For 12 crystals of space group P4/mmm that contain lanthanum, the following table gives the Debye temperature, volume per atom and density. All values were calculated with MACE-MPA-0, using MACE.

| crystal | elastic Debye temperature (K) | volume per atom (Å³) | density (g/cm³) |
|---|---|---|---|
| LaPbBi2 | 94.94 | 31.598 | 10.0 |
| La2ScTiO6 | 537.68 | 12.870 | 6.0 |
| LaSn2Pb | 176.55 | 28.692 | 8.4 |
| NaLaRu2O6 | 402.83 | 12.497 | 6.1 |
| Ba2LaVCu2O8 | 411.31 | 13.445 | 6.3 |
| LaScAl2O6 | 671.62 | 10.369 | 5.3 |
| NaLaHf2O6 | 454.64 | 13.839 | 7.4 |
| KLaRu2O6 | 434.02 | 12.750 | 6.2 |
| Ba2LaNbCu2O8 | 417.92 | 14.099 | 6.4 |
| AcLa | 143.56 | 41.064 | 7.4 |
| La2YAl3O9 | 674.46 | 10.828 | 6.0 |
| LaPb2Bi | 126.18 | 31.099 | 10.2 |

Of all the crystals listed, La2YAl3O9 has the highest Debye temperature (674.46 K) and LaPbBi2 the lowest (94.94 K). As a rule, though not always, the crystals whose density is higher are those whose Debye temperature is lower. Not every pair fits, however. For NaLaHf2O6 and NaLaRu2O6 the density is 7.4 g/cm³ and 6.1 g/cm³, and the Debye temperature is 454.64 K and 402.83 K, so the higher density here goes with the higher Debye temperature. NaLaRu2O6 and La2YAl3O9 have nearly the same density (6.1 g/cm³ and 6.0 g/cm³), but clearly different Debye temperature (402.83 K and 674.46 K). If we separate the 8 crystals that contain oxygen from the rest, we find a mean Debye temperature of 500.56 K for them and of 135.31 K for the others.